A table of minimum direct gap, ionisation energy and electron affinity for films with (11-20) faces

The table lists the minimum direct gap, ionisation energy and electron affinity of 8 films with (11-20) faces. All values were calculated with PBEsol in Quantum ESPRESSO 7.5.

```
crystal           crystal structure             film  minimum direct gap (eV)  ionisation energy (eV)  electron affinity (eV)
AlGaO3(11-20)                   R3c            7.3 Å                     2.28                    7.07                   4.786
HgGeSb2(11-20)                  R3m            4.5 Å                     0.50                    4.84                   4.410
Al2Ga3P4N(11-20)                R3m            7.5 Å                     1.46                    5.62                   4.157
In3SbAs2(11-20)                P3m1            8.8 Å                     0.75                    4.78                   4.033
Ga4InP5(11-20)                  R3m            3.9 Å                     1.95                    5.56                   3.789
Si3Ge(11-20)                    R3m  5.8 Å, H-capped                     1.39                    4.75                   3.368
Mg5TeS4(11-20)                 R-3m            3.8 Å                     1.83                    5.19                   3.359
CsRbH2(11-20)                  R-3m            4.3 Å                     2.35                    3.16                   0.818
```

- The ionisation energy is highest for AlGaO3(11-20), at 7.07 eV, and lowest for CsRbH2(11-20), at 3.16 eV.
- The electron affinity largely follows the ionisation energy. Crystals with a higher ionisation energy mostly show a larger electron affinity.
- An exception is Ga4InP5(11-20). Its ionisation energy of 5.56 eV is higher than the 4.84 eV of HgGeSb2(11-20). Its electron affinity of 3.789 eV is smaller than the 4.410 eV of HgGeSb2(11-20).